This table collects calculated maximum zone-centre phonon frequency without LO shift and minimum optical phonon frequency for 11 crystals of space group Cmme, obtained with MACE-MPA-0 in MACE 0.3.16.

| crystal | max. phonon at Γ, no LO shift (cm⁻¹) | min. optical phonon at Γ (cm⁻¹) |
|---|---|---|
| PdRuOs4 | 185 | −201.1 |
| Zn3AsP | 292 | −66.8 |
| InAgO | 447 | −55.5 |
| InAuO | 543 | −49.2 |
| CoMoSi4 | 379 | −39.4 |
| InCuO | 612 | −37.1 |
| TaW | 176 | 78.3 |
| NbW | 213 | 83.9 |
| NbMo | 238 | 96.5 |
| Al2CuRu | 462 | 101.7 |
| Al2CoCu | 471 | 108.5 |

Among these crystals, the minimum optical phonon frequency is highest for Al2CoCu (108.5 cm⁻¹) and lowest for PdRuOs4 (−201.1 cm⁻¹). No clear trend links the minimum optical phonon frequency to the maximum zone-centre phonon frequency without LO shift here. In the series InCuO −37.1 cm⁻¹, InAgO −55.5 cm⁻¹, InAuO −49.2 cm⁻¹, the minimum optical phonon frequency does not change in one direction down the group. The phonon frequencies are tabulated with imaginary values written as negative numbers. A structure with an imaginary frequency is not stable in this form.